# Elastic constant C33, elastic constant C13, minimum direct gap and volume per atom in crystals that contain sulfur

For 15 crystals that contain sulfur, elastic constant C33, elastic constant C13, minimum direct gap and volume per atom were calculated with PBEsol, using the unnamed plane-wave code. The table gives the results. Calculations of this kind do not show whether all these crystals can be made. Some exist only on paper.

| crystal | structure | C33 (GPa) | C13 (GPa) | minimum direct gap (eV) | volume per atom (Å³) |
|---|---|---|---|---|---|
| WS3 | P4/ncc | 12.8 | 12 | 1.0 | 24.1 |
| Na2CuPS4 | I-4 | 31.3 | 35 | 2.2 | 20.5 |
| ZrHfS4 | I-4m2 | 45.5 | 23 | 0.6 | 22.8 |
| Mg2Cd3S5 | I-4m2 | 70.0 | 53 | 1.8 | 23.8 |
| NaInS2 | R-3m | 75.0 | 26 | 2.0 | 20.7 |
| ZrSn3S8 | R-3m | 77.5 | 18 | 0.6 | 23.1 |
| Mg2Cd2TeS3 | R3m | 84.8 | 35 | 0.3 | 25.8 |
| ZnCd5SeS5 | P31m | 101.2 | 44 | 1.0 | 24.2 |
| PtSn3SeS7 | R3m | 103.8 | 22 | 0.7 | 23.0 |
| LiCuS | P4_2/mmc | 122.0 | 56 | 0.4 | 13.9 |
| Zn4CdSe2S3 | R3m | 127.6 | 44 | 1.3 | 21.5 |
| Be2InCuS4 | I-42m | 129.0 | 70 | 1.6 | 17.2 |
| MgCdS2 | P-3m1 | 164.2 | 47 | 1.5 | 18.8 |
| AlGaS3 | R-3 | 169.9 | 56 | 1.8 | 17.5 |
| GaCuS2 | R-3m | 296.1 | 49 | 1.4 | 19.0 |

As a rule, where the elastic constant C33 is higher, the elastic constant C13 is higher too. PtSn3SeS7 and Mg2Cd3S5 go against this. PtSn3SeS7 has the higher elastic constant C33 (103.8 GPa against 70.0 GPa), yet its elastic constant C13 is lower: 22 GPa against 53 GPa.